**The minimum direct gap and mean nearest-neighbour distance of crystals that contain indium**

Using VASP at the r2SCAN+D3(BJ) level, we obtain the minimum direct gap and mean nearest-neighbour distance for 10 crystals that contain indium. The table below summarizes them. Unlike the other columns, the mean atomic mass requires no calculation, since the formula determines it.

| crystal | structure | minimum direct gap (eV) | mean nearest-neighbour distance (Å) | mean atomic mass (u) |
|---|---|---|---|---|
| InSb3Te6 | Cm | 0.7 | 2.98 | 124.6 |
| InCuI4 | C2/m | 0.4 | 2.87 | 114.3 |
| GaInTe3 | Cmc2_1 | 0.9 | 2.68 | 113.5 |
| InSe | C2/m | 1.6 | 2.68 | 96.9 |
| In2Se3 | R-3m | 0.7 | 2.70 | 93.3 |
| AlIn3As4 | R3m | 0.6 | 2.56 | 83.9 |
| GaInAs2 | R3m | 0.2 | 2.49 | 83.6 |
| InSb2S4Cl | C2/m | 1.8 | 2.53 | 65.3 |
| GaInO3 | Cmc2_1 | 2.2 | 1.92 | 46.5 |
| Al5InP6 | C222 | 2.0 | 2.37 | 36.3 |

InSb3Te6 shows the largest mean nearest-neighbour distance in the table (2.98 Å), while GaInO3 shows the smallest (1.92 Å). A higher mean atomic mass tends to go with a larger mean nearest-neighbour distance in this table. Compare GaInTe3 with In2Se3. The mean atomic mass of GaInTe3 is higher (113.5 u against 93.3 u), while its mean nearest-neighbour distance is smaller (2.68 Å against 2.70 Å).